Table of band gap on the k-point mesh and maximum atomic spin moment for crystals that contain barium

Calculations with r2SCAN in VASP 6.6.1 gave the band gap on the k-point mesh and maximum atomic spin moment shown here. The table contains 6 crystals that contain barium. The crystal structures had been relaxed with PBE+U before these calculations. Gaps under 0.1 eV are given as zero. The mean atomic mass follows directly from the formula of each crystal. The calculations cover crystals that may never have been made. Some of them exist only on paper.

| crystal | gap on the k-point mesh (eV) | mean atomic mass (u) | max. spin moment of an atom (μB) |
|---|---|---|---|
| Ba2VMnO6 (Fm-3m) | 0.0 | 47.65 | 3.78 |
| Ba3MnOs2O9 (P3m1) | 0.0 | 66.09 | 4.43 |
| BaYMn2O6 (C2/m) | 0.0 | 43.21 | 3.42 |
| BaCr2O5 (C2/m) | 0.0 | 40.16 | 2.76 |
| Ba3Ta2CrO9 (C2/m) | 0.3 | 64.66 | 3.64 |
| K2BaV4O12 (I-4) | 3.3 | 32.17 | 0.00 |

The mean atomic mass mostly rises with the maximum atomic spin moment. Crystals with a larger maximum atomic spin moment usually show a higher mean atomic mass. Ba2VMnO6 and Ba3Ta2CrO9 go against this tendency. Ba2VMnO6 has the larger maximum atomic spin moment of the two (3.78 μB against 3.64 μB). Yet its mean atomic mass is lower (47.65 u against 64.66 u). The 3 crystals that contain manganese have a mean maximum atomic spin moment of 3.88 μB. The other crystals have a mean of 2.13 μB. The maximum atomic spin moment ranges from 0.00 μB for K2BaV4O12 to 4.43 μB for Ba3MnOs2O9.